## Table of static permittivity and elastic constant C12 for crystals that contain arsenic

The table lists the static permittivity and elastic constant C12 of 11 crystals that contain arsenic. All values were calculated with PBEsol in VASP.

```
crystal      structure  static relative permittivity  C12 (GPa)
Mg3AsP           P-3m1                          22.2       52.7
Al5As3P2         I-4m2                          11.1       32.9
Al5As4P          I-4m2                          11.4       31.3
Al5As4P            I-4                          11.3       47.7
InAsO3             R3m                           7.7      104.8
NaLi2As        Heusler                          16.0       21.8
Al4AsP3            R3m                          10.8       53.9
Mg4AsBr3Cl2      P-62m                          10.8       36.5
Ca2AsBr           R-3m                          13.7       22.2
Al5AsP4            I-4                          10.7       53.8
Al3AsP2          P-4m2                          10.9       34.8
```

- Sorting by static permittivity roughly reverses the order by elastic constant C12. Crystals with a higher static permittivity mostly have a lower elastic constant C12.
- The trend does not hold for Mg3AsP and Al5As3P2. Static permittivity: 22.2 for Mg3AsP, 11.1 for Al5As3P2. Elastic constant C12: 52.7 GPa for Mg3AsP, 32.9 GPa for Al5As3P2. So Mg3AsP has the higher static permittivity, but its elastic constant C12 is higher.
- Al5As4P (I-4) and Al3AsP2 are another exception. Al5As4P (I-4) has the higher static permittivity (11.3 against 10.9), but its elastic constant C12 is higher: 47.7 GPa against 34.8 GPa.
- InAsO3 has the highest elastic constant C12 in the table, 104.8 GPa. NaLi2As has the lowest elastic constant C12, 21.8 GPa.